This table lists 10 crystals of four elements with their mean nearest-neighbour distance and minimum direct gap. All values were calculated with LAK in VASP.

```json
[
  {"crystal": "Cs2AgSbI6", "structure": "Fm-3m", "mean nearest-neighbour distance (Å)": 3.30, "minimum direct gap (eV)": 1.7},
  {"crystal": "BaBIF4", "structure": "F-43m", "mean nearest-neighbour distance (Å)": 1.98, "minimum direct gap (eV)": 5.5},
  {"crystal": "KScHf2O6", "structure": "I-42m", "mean nearest-neighbour distance (Å)": 2.16, "minimum direct gap (eV)": 3.7},
  {"crystal": "ZnAlGaSe4", "structure": "I-4", "mean nearest-neighbour distance (Å)": 2.43, "minimum direct gap (eV)": 2.8},
  {"crystal": "Sr2WTeO8", "structure": "I-4", "mean nearest-neighbour distance (Å)": 1.95, "minimum direct gap (eV)": 3.9},
  {"crystal": "AlInSbAs", "structure": "R3m", "mean nearest-neighbour distance (Å)": 2.59, "minimum direct gap (eV)": 0.5},
  {"crystal": "Sc2Hf2InN5", "structure": "R-3m", "mean nearest-neighbour distance (Å)": 2.28, "minimum direct gap (eV)": 1.0},
  {"crystal": "Ga2InB2As5", "structure": "I-4m2", "mean nearest-neighbour distance (Å)": 2.33, "minimum direct gap (eV)": 0.6},
  {"crystal": "ZrAl2PbO6", "structure": "R32", "mean nearest-neighbour distance (Å)": 1.99, "minimum direct gap (eV)": 3.2},
  {"crystal": "CaH12Br2O6", "structure": "P321", "mean nearest-neighbour distance (Å)": 1.18, "minimum direct gap (eV)": 4.5}
]
```

At the top end of the mean nearest-neighbour distance range stands Cs2AgSbI6 with 3.30 Å. The bottom end is CaH12Br2O6 with 1.18 Å. As a tendency, mean nearest-neighbour distance drops as minimum direct gap grows. Entries with a larger minimum direct gap generally show a smaller mean nearest-neighbour distance. For Cs2AgSbI6 and Ga2InB2As5 the tendency is reversed: minimum direct gap 1.7 eV against 0.6 eV, mean nearest-neighbour distance 3.30 Å against 2.33 Å, so Cs2AgSbI6 has the larger minimum direct gap but the larger mean nearest-neighbour distance.